**Worked example: the lattice parameter b, volume per atom and lattice parameter c of crystals of space group Iba2**

For 6 crystals of space group Iba2, the lattice parameter b, volume per atom and lattice parameter c were computed with PET-OMAD-S. The program used was UPET. The table summarises the results. Only the mean atomic mass is not a calculated quantity here, as it follows from the formula.

```
crystal,b (Å),volume per atom (Å³),mean atomic mass (u),c (Å)
GeSn,7.4612,25.89,95.67,7.458
SiSn,7.2803,24.20,73.40,7.301
SiGe,6.7659,19.26,50.36,6.748
GeC,5.6888,11.45,42.32,5.699
GeB,6.3420,13.30,41.72,6.116
SiC,5.4560,9.90,20.05,5.410
```

Of the crystals in the table, GeSn has the largest lattice parameter b, 7.4612 Å, and SiC has the smallest, 5.4560 Å. In this table, ranking the crystals by volume per atom and ranking them by lattice parameter b give the same sequence in every position.